## The mean nearest-neighbour distance and density of crystals of space group Cm that contain selenium

This table gives calculated values of the mean nearest-neighbour distance and density for 13 crystals of space group Cm that contain selenium. The calculations were carried out with PBEsol in VASP 6.6.1.

| crystal | mean nearest-neighbour distance (Å) | density (g/cm³) |
|---|---|---|
| Ge2Sb2Se5 | 2.669 | 5.741 |
| SnPb5Se3S3 | 2.945 | 7.713 |
| In4HgSb4Se | 2.756 | 6.049 |
| Cd3TeSe2 | 2.664 | 5.713 |
| InSbTe2Se | 2.787 | 6.369 |
| BeCd4Te3Se2 | 2.552 | 5.724 |
| Ti2NiSe2S2 | 2.386 | 5.436 |
| Pb6Te3Se2S | 3.064 | 8.284 |
| CdHgPbTe2Se | 2.752 | 7.300 |
| CaMg5Se6 | 2.582 | 3.207 |
| AlGa2InSe6 | 2.501 | 5.433 |
| Zr2Hf2SeS7 | 2.540 | 5.140 |
| Hg5Te3Se2 | 2.723 | 7.945 |

In general, the mean nearest-neighbour distance is larger where the density is higher, with some exceptions. The comparison of Ti2NiSe2S2 with CaMg5Se6 runs against this pattern. Although Ti2NiSe2S2 has a higher density (5.436 g/cm³ versus 3.207 g/cm³), its mean nearest-neighbour distance of 2.386 Å is smaller than that of CaMg5Se6 (2.582 Å). Hg5Te3Se2 and InSbTe2Se also do not follow the tendency. Of the two, Hg5Te3Se2 has the higher density, 7.945 g/cm³ against 6.369 g/cm³. Its mean nearest-neighbour distance, however, is smaller, at 2.723 Å against 2.787 Å for InSbTe2Se. The highest density in the table belongs to Pb6Te3Se2S (8.284 g/cm³), while CaMg5Se6 has the lowest (3.207 g/cm³). Of the crystals listed, 3 contain lead. Their mean density is 7.766 g/cm³, while the mean for all others is 5.676 g/cm³.